## Calculated bulk modulus and volume per atom for crystals that contain titanium

For 16 crystals that contain titanium, bulk modulus and volume per atom were calculated with MACE-MPA-0 in MACE. The table sums up what came out.

<table>
<tr><th>crystal</th><th>bulk modulus (GPa)</th><th>volume per atom (Å³)</th></tr>
<tr><td>CaTiSeO2 (P3m1)</td><td>102.5</td><td>15.22</td></tr>
<tr><td>TiCdNiCu (P4mm)</td><td>102.8</td><td>15.07</td></tr>
<tr><td>TiAl3Co2 (P-3m1)</td><td>107.9</td><td>13.68</td></tr>
<tr><td>Sr2TiZnO6 (P4/mmm)</td><td>118.7</td><td>12.51</td></tr>
<tr><td>TiTaSi2 (P-6m2)</td><td>122.2</td><td>15.46</td></tr>
<tr><td>Ti3NbSi2Ge2 (Pmmm)</td><td>134.9</td><td>15.81</td></tr>
<tr><td>TiNiSi (half-Heusler)</td><td>142.0</td><td>14.44</td></tr>
<tr><td>TiV7O16 (P1)</td><td>165.2</td><td>10.87</td></tr>
<tr><td>Ti2TaCo8W (P3m1)</td><td>202.4</td><td>12.42</td></tr>
<tr><td>TiCuRuW (P4mm)</td><td>204.2</td><td>14.34</td></tr>
<tr><td>TiFeNi3Pt3 (P-4m2)</td><td>221.7</td><td>13.45</td></tr>
<tr><td>TiWMoSi6 (Fmm2)</td><td>222.2</td><td>13.48</td></tr>
<tr><td>TiIr2RuO8 (Pmmm)</td><td>222.9</td><td>11.03</td></tr>
<tr><td>TiTaNb2C3 (R3m)</td><td>236.4</td><td>12.34</td></tr>
<tr><td>TiNb2CN2 (I4/mmm)</td><td>285.0</td><td>10.66</td></tr>
<tr><td>Ti2TaWN4 (P3m1)</td><td>332.8</td><td>10.04</td></tr>
</table>

In most cases a higher bulk modulus goes along with a smaller volume per atom. The trend breaks for TiCuRuW and Sr2TiZnO6. With 204.2 GPa against 118.7 GPa, the bulk modulus of TiCuRuW is higher, while its volume per atom of 14.34 Å³ is larger than the 12.51 Å³ of Sr2TiZnO6. If we split the table, the 4 crystals that contain tungsten come to 240.4 GPa on average for bulk modulus, and the remaining ones to 163.5 GPa. The bulk modulus is highest for Ti2TaWN4, at 332.8 GPa, and lowest for CaTiSeO2, at 102.5 GPa.